The table below covers 7 crystals that contain phosphorus. The Young's modulus and elastic constant C44 in it were calculated with MACE-MPA-0, using MACE.

| crystal | Young's modulus (GPa) | C44 (GPa) |
|---|---|---|
| AlPS4 (I-4) | 39 | 22.2 |
| CaIn2SbP (P6_3mc) | 51 | 21.6 |
| AlIn2Sb2P (P3m1) | 52 | 17.8 |
| Sr3PN (Pm-3m) | 60 | 21.6 |
| Ni6Sn2P (P-62m) | 73 | 34.4 |
| Ga7As3PN3 (R3m) | 86 | 33.2 |
| In4PN3 (P-43m) | 100 | 52.1 |

For Young's modulus, the two ends are In4PN3 at 100 GPa and AlPS4 at 39 GPa. There's a tendency here. Where the Young's modulus is higher, the elastic constant C44 is usually higher as well. Not every crystal fits, though. AlIn2Sb2P has a Young's modulus of 52 GPa against 39 GPa for AlPS4, but its elastic constant C44, at 17.8 GPa, is lower than the 22.2 GPa of AlPS4. The 3 crystals that contain nitrogen have a mean Young's modulus of 82 GPa, and the rest have one of 54 GPa.